### Lattice parameter a and density computed for crystals of space group Pa-3

The following table gives calculated values of lattice parameter a and density for 11 crystals of space group Pa-3. All calculations used PBE and were run in VASP 6.6.1.

| crystal | a (Å) | density (g/cm³) |
|---|---|---|
| MgTe2 | 7.1051 | 5.17 |
| SiP2 | 5.7411 | 3.16 |
| AgO2 | 5.3762 | 5.98 |
| As | 6.4736 | 5.50 |
| PtAs2 | 6.0585 | 10.30 |
| BeTe2 | 6.5374 | 6.28 |
| RuS2 | 5.6461 | 6.10 |
| Si2P | 5.8552 | 2.88 |
| MgS | 6.9806 | 2.20 |
| BeSe2 | 5.9398 | 5.29 |
| MgO2 | 4.8860 | 3.21 |

The largest lattice parameter a in the table belongs to MgTe2, with 7.1051 Å. The smallest belongs to MgO2, with 4.8860 Å. No clear trend connects the density with the lattice parameter a for these crystals.